Table of degree of spin polarisation near the Fermi level and density of states near the Fermi level for crystals of two elements

This table gives calculated degree of spin polarisation near the Fermi level and density of states near the Fermi level for 6 crystals of two elements. The method is r2SCAN+rVV10, and the program is VASP 6.6.1. The geometries are those obtained by relaxing each crystal with PBE+D3(BJ). Mean atomic masses are given by the formula of each crystal and are not results of the calculations.

```
crystal	structure	mean atomic mass (u)	degree of spin polarisation (%)	DOS within 0.2 eV of the Fermi level (states/eV per atom)
TiN	I4/mmm	31	17	0.41
VS2	R3m	38	53	0.25
CoS	P4/nmm	45	42	0.62
VSe2	P6_3/mmc	70	20	0.12
TiBr3	R-3	72	100	0.71
VTe2	CdI2 type	102	72	0.64
```

There is a tendency for the mean atomic mass to be higher in crystals whose degree of spin polarisation near the Fermi level is higher. VS2 and VSe2 go against the tendency. With 53 % against 20 %, the degree of spin polarisation near the Fermi level of VS2 is higher, while its mean atomic mass, 38 u, is lower than that of VSe2, 70 u.